**Calculated work function, surface energy, mean nearest-neighbour distance and band gap for films with (11-20) faces**

I ran r2SCAN calculations in VASP on 12 films with (11-20) faces, and the table below collects their work function, surface energy, mean nearest-neighbour distance and band gap.

| crystal | crystal structure | film | work function (eV) | surface energy (J/m²) | mean nearest-neighbour distance (Å) | band gap (eV) |
|---|---|---|---|---|---|---|
| Ba2N(11-20) | R-3m | 3.9 Å | 1.67 | 0.21 | 2.495 | 0.0 |
| LuB2(11-20) | P6/mmm | 8.0 Å | 3.44 | 2.61 | 2.025 | 0.0 |
| TiTaCN(11-20) | R3m | 4.6 Å | 3.83 | 3.30 | 2.091 | 0.0 |
| TaNbC2(11-20) | R-3m | 6.3 Å | 4.04 | 3.32 | 2.111 | 0.0 |
| ThAl2(11-20) | P6/mmm | 11.0 Å | 4.10 | 1.54 | 2.796 | 0.0 |
| HfTaN2(11-20) | P-6m2 | 6.0 Å | 4.11 | 2.46 | 2.087 | 0.0 |
| NbN(11-20) | WC type | 10.3 Å | 4.12 | 3.19 | 2.166 | 0.0 |
| HfMoN2(11-20) | P-6m2 | 8.8 Å | 4.12 | 2.34 | 2.119 | 0.0 |
| ScAuSi(11-20) | P-6m2 | 8.4 Å | 4.29 | 1.62 | 2.589 | 0.0 |
| Si3Ge4C(11-20) | P3m1 | 5.6 Å | 4.85 | 0.74 | 2.223 | 0.0 |
| NiS(11-20) | NiAs type | 3.4 Å | 5.06 | 0.18 | 2.211 | 0.0 |
| AlIn2SbP2(11-20) | P-3m1 | 7.6 Å | 5.25 | 0.30 | 2.552 | 0.0 |

The mean nearest-neighbour distance is largest for ThAl2(11-20) and smallest for LuB2(11-20), at 2.796 Å and 2.025 Å respectively. Where the mean nearest-neighbour distance is larger, the surface energy is usually lower. ThAl2(11-20) and NiS(11-20) do not fit the tendency. With 2.796 Å against 2.211 Å, ThAl2(11-20) has the larger mean nearest-neighbour distance, while its surface energy of 1.54 J/m² is higher than the 0.18 J/m² of NiS(11-20).